Below are 8 sheets that contain zinc with their energy above the bulk, mean nearest-neighbour distance and layer spacing. The values were calculated with r2SCAN+D3(BJ), using VASP.

| crystal | form | energy above the bulk (J/m²) | mean nearest-neighbour distance (Å) | layer spacing (Å) |
|---|---|---|---|---|
| ZnSn5O6 | 2 layers | 0.449 | 2.124 | 4.85 |
| ZnPS3 | 2 layers | 0.312 | 2.127 | 6.47 |
| TiZnAs2S8 | 2 layers | 0.298 | 2.197 | 6.14 |
| Zn2PBr | 4 layers | 0.323 | 2.351 | 6.85 |
| Zn3SiSe | 3 layers | 0.418 | 2.435 | 6.96 |
| Zn3CdCl8 | 2 layers | 0.216 | 2.481 | 5.89 |
| ZnCdBr2Cl2 | 2 layers | 0.208 | 2.553 | 6.12 |
| MgZnI4 | 2 layers | 0.204 | 2.866 | 6.82 |

- MgZnI4 has the largest mean nearest-neighbour distance in the table (2.866 Å). The smallest mean nearest-neighbour distance belongs to ZnSn5O6 (2.124 Å).
- On the whole, the energy above the bulk is lower where the mean nearest-neighbour distance is larger.
- Not every pair follows the tendency. Zn3SiSe has a larger mean nearest-neighbour distance than ZnPS3 (2.435 Å against 2.127 Å), yet its energy above the bulk of 0.418 J/m² is higher than the 0.312 J/m² of ZnPS3.